**Calculated surface energy and mean nearest-neighbour distance for films that contain indium**

Using MACE 0.3.16 with MACE-MPA-0, the surface energy and mean nearest-neighbour distance were calculated for 13 films that contain indium, and the results are collected in the table below.

```
crystal,crystal structure,film,surface energy (J/m²),mean nearest-neighbour distance (Å)
AlInSbAs(11-20),R3m,4.3 Å,0.339,2.554
AlGaInSb3(010),Cm,6.6 Å,0.401,2.697
GaIn4Sb5(100),I-4m2,7.0 Å,0.405,2.786
InSb(110),zinc blende,14.1 Å,0.405,2.845
In3SbAsP(010),Cm,6.6 Å,0.449,2.608
InAs(110),zinc blende,13.1 Å,0.469,2.657
AlInAg2Se4(100),I-4,9.0 Å,0.532,2.459
Al2GaInP4(010),Cm,3.9 Å,0.632,2.339
InS(010),Pnnm,21.4 Å,0.636,2.546
In2Ge2O7(110),C2/m,16.0 Å,0.750,1.841
AlInCdO4(11-20),R3m,8.3 Å,0.806,1.984
In3Ni2(10-10),P-3m1,11.5 Å,1.046,2.617
GaInO3(0001),R-3,9.4 Å,1.165,2.005
```

Of the crystals in the table, InSb(110) has the largest mean nearest-neighbour distance, at 2.845 Å, and In2Ge2O7(110) has the smallest mean nearest-neighbour distance, at 1.841 Å. In most cases, a crystal with a higher surface energy has a smaller mean nearest-neighbour distance. An exception is In3Ni2(10-10): its surface energy is higher than that of AlInAg2Se4(100) (1.046 J/m² against 0.532 J/m²), yet its mean nearest-neighbour distance is larger (2.617 Å against 2.459 Å).